The table below lists the formation energy, mean nearest-neighbour distance, density and density of states near the Fermi level of 10 crystals that contain sulfur, as calculated with rev-vdW-DF2 in VASP.

| crystal | structure | formation energy (eV/atom) | mean nearest-neighbour distance (Å) | density (g/cm³) | DOS within 0.2 eV of the Fermi level (states/eV per atom) |
|---|---|---|---|---|---|
| CoPtTeS | R3m | -0.11 | 2.309 | 8.493 | 0.857 |
| HfTiSe2S2 | Pm | -1.41 | 2.500 | 5.659 | 0.127 |
| MoPbSe2S2 | Cm | -0.33 | 2.527 | 6.369 | 0.434 |
| VSbS3 | P3m1 | -0.52 | 2.420 | 3.874 | 0.287 |
| PbSnS3 | R3m | -0.47 | 2.656 | 5.719 | 0.155 |
| TaSnSeS3 | Pm | -0.74 | 2.497 | 5.701 | 0.385 |
| NiPtTeS | R3m | -0.16 | 2.393 | 8.739 | 0.684 |
| VReS4 | P-6m2 | -0.74 | 2.373 | 5.990 | 0.957 |
| CdPbS2 | Cm | -0.50 | 2.689 | 6.684 | 0.071 |
| CdSnTeS | Amm2 | -0.36 | 2.753 | 6.059 | 0.204 |

The density ranges from 3.874 g/cm³ for VSbS3 to 8.739 g/cm³ for NiPtTeS. A higher density tends to go with a higher formation energy in this table. CdPbS2 and CdSnTeS run against this tendency. Although CdPbS2 has the higher density (6.684 g/cm³, compared with 6.059 g/cm³ for CdSnTeS), its formation energy of -0.50 eV/atom is lower than the -0.36 eV/atom of CdSnTeS. A mean density of 7.764 g/cm³ is found for the 3 crystals that contain tellurium, compared with 5.714 g/cm³ for the rest. HfTiSe2S2 (density 5.659 g/cm³, formation energy -1.41 eV/atom) and PbSnS3 (density 5.719 g/cm³, formation energy -0.47 eV/atom) agree closely in the first property but not in the second.